# Crystals that contain silicon: minimum optical phonon frequency, maximum zone-centre phonon frequency without LO shift and mean nearest-neighbour distance

The table lists the minimum optical phonon frequency, maximum zone-centre phonon frequency without LO shift and mean nearest-neighbour distance of 10 crystals that contain silicon, calculated with PET-OMat-S in UPET 0.3.1.

```
crystal	min. optical phonon at Γ (cm⁻¹)	max. phonon at Γ, no LO shift (cm⁻¹)	mean nearest-neighbour distance (Å)
Si3Pb5C2 (Cm)	10.33	1538	2.36
LiCuSi2B2 (P-3m1)	-69.76	773	2.22
BaYSiH (P-6m2)	101.56	679	2.63
HfSiN (Cmmm)	-376.64	679	2.13
ZnSiP2 (P3m1)	84.33	499	2.27
HfTi2Ni2Si3 (Pm)	95.74	469	2.39
CoAgSi2 (Pmn2_1)	52.68	430	2.35
BaSi2 (P-3m1)	134.50	388	2.74
ZrTiTa2Si4 (Pmm2)	-54.78	387	2.61
Pd2SiGe (Pm)	69.98	331	2.49
```

BaSi2 has the highest minimum optical phonon frequency, 134.50 cm⁻¹, and HfSiN the lowest, −376.64 cm⁻¹. Crystals with a larger mean nearest-neighbour distance mostly have a higher minimum optical phonon frequency as well. One exception is ZrTiTa2Si4. Its mean nearest-neighbour distance is larger than that of ZnSiP2, 2.61 Å against 2.27 Å, but its minimum optical phonon frequency is lower, −54.78 cm⁻¹ against 84.33 cm⁻¹.

A phonon frequency given here as negative is imaginary. The structure in question is therefore not stable in this form.